The following table holds the volume per atom and density of states near the Fermi level of 8 crystals that contain silicon. Each value was obtained from a PBEsol calculation in the unnamed code.

```
crystal,structure,volume per atom (Å³),DOS within 0.2 eV of the Fermi level (states/eV per atom)
Si2Ge3Pb,Imm2,24.1,0.08
Si7C,Cm,17.2,0.07
Pd5PtSi3,Amm2,14.0,0.20
HfRuSi,P-62m,15.3,0.42
ThFe2SiC,Cmcm,13.7,0.61
LaSi,Pnma,24.8,0.90
Co3PdSi3Ge,R3,11.7,0.43
HfOsSi,P-62m,15.4,0.43
```

Sorting the crystals by volume per atom leaves their densities of states near the Fermi level without a recognizable pattern. The density of states near the Fermi level is highest for LaSi (0.90 states/eV per atom). It is lowest for Si7C (0.07 states/eV per atom).